# Table of minimum optical phonon frequency and basal-plane thermal expansion coefficient at 300 K for crystals that contain titanium

The table below lists the minimum optical phonon frequency and basal-plane thermal expansion coefficient at 300 K of 6 crystals that contain titanium. All values were calculated with PBEsol in VASP.

| crystal | structure | min. optical phonon at Γ (cm⁻¹) | basal-plane thermal expansion coefficient at 300 K (×10⁻⁶/K) |
|---|---|---|---|
| TiB2 | P6/mmm | 526 | 3.5 |
| TiNbN2 | P-6m2 | 202 | 5.7 |
| HfTiCN | P4/mmm | 226 | 5.9 |
| TiVC2 | P4/mmm | 290 | 6.8 |
| TiSiSe | P4/nmm | 140 | 6.9 |
| TiAlCu | I4mm | 187 | 12.9 |

The minimum optical phonon frequency spans from 140 cm⁻¹ for TiSiSe to 526 cm⁻¹ for TiB2. As a rule, where the basal-plane thermal expansion coefficient at 300 K is larger, the minimum optical phonon frequency is lower. The tendency does not hold for TiVC2 compared with TiNbN2. With 6.8 ×10⁻⁶/K its basal-plane thermal expansion coefficient at 300 K is larger than the 5.7 ×10⁻⁶/K of TiNbN2, while its minimum optical phonon frequency of 290 cm⁻¹ is higher than 202 cm⁻¹.